**Point defects in crystals that contain oxygen: computed maximum gap near the Fermi level and maximum atomic spin moment**

The table lists 13 point defects in crystals that contain oxygen. For each, the maximum gap near the Fermi level and maximum atomic spin moment come from PBEsol calculations run in CP2K 2026.2. Structure relaxation was done earlier, with PBE.

| crystal | crystal structure | defect | max. gap near the Fermi level (eV) | max. spin moment of an atom (μB) |
|---|---|---|---|---|
| Mg2CdO3 | I-4m2 | 25% Cu | 0.447 | 0.71 |
| TiO2 | Pnma | V-doped, cell of 24 atoms | 2.309 | 0.95 |
| ZrHfO4 | P-4m2 | Zr vacancy, cell of 23 atoms | 3.117 | 0.75 |
| SiGeO4 | Cmmm | Fe-doped, cell of 24 atoms | 0.516 | 1.70 |
| BaTiO3 | R3m | Ba vacancy, cell of 34 atoms | 2.478 | 0.15 |
| Sr2VGaO6 | Fm-3m | Cl-doped, cell of 40 atoms | 1.044 | 0.98 |
| Sc2GaInO6 | Cm | N-doped, cell of 30 atoms | 1.209 | 0.94 |
| ScAl2GaO6 | R3 | Al vacancy (site 1 of 2), cell of 39 atoms | 3.631 | 0.46 |
| ScFeO3 | R3c | Fe-on-Sc antisite, cell of 40 atoms | 1.001 | 4.01 |
| Al2GaInO6 | R3 | Ti-doped, cell of 40 atoms | 3.109 | 0.96 |
| ScBiO3 | R3c | Fe-doped, cell of 30 atoms | 1.381 | 4.13 |
| Ba2ZnHgO4 | P4/mmm | O vacancy (6-fold site), +2% biaxial strain in the (001) plane, cell of 31 atoms | 0.547 | 0.00 |
| Zr3HfO8 | I-42m | Cu interstitial, cell of 25 atoms | 2.326 | 0.26 |

For this set, the maximum atomic spin moment and the maximum gap near the Fermi level appear unrelated. The maximum gap near the Fermi level is largest for the Al vacancy in ScAl2GaO6 (3.631 eV) and smallest for Mg2CdO3 with 25% Cu (0.447 eV).